## Calculated density and net spin moment per atom for crystals that contain iron

Calculations with PBE in VASP were carried out for 10 crystals that contain iron. The table lists the resulting density and net spin moment per atom.

```
crystal,structure,density (g/cm³),net moment per atom (μB)
FeNi2B3,C2/m,7.11,0.1
CdFe2Sb2P6O24,R-3,3.73,0.3
Li4FeF7,F-43m,2.43,0.4
LaFePtGe2,I-4m2,9.32,0.5
CaLaFe2O6,Fm-3m,5.74,0.6
TiFeCoNi,P4mm,7.48,0.8
FeNiPt2,R3m,15.16,1.0
FeCoB,Pbcm,7.85,1.0
FeCo2Pt2,I4/mmm,14.28,1.4
FeCoPt2,Cmmm,15.22,1.4
```

The mean net spin moment per atom was 1.1 μB among the 4 crystals that contain cobalt and 0.5 μB among the rest. A higher density mostly went together with a larger net spin moment per atom. FeNi2B3 and Li4FeF7 went against this trend. FeNi2B3 had the higher density of the two (7.11 g/cm³ against 2.43 g/cm³), yet its net spin moment per atom was smaller: 0.1 μB against 0.4 μB.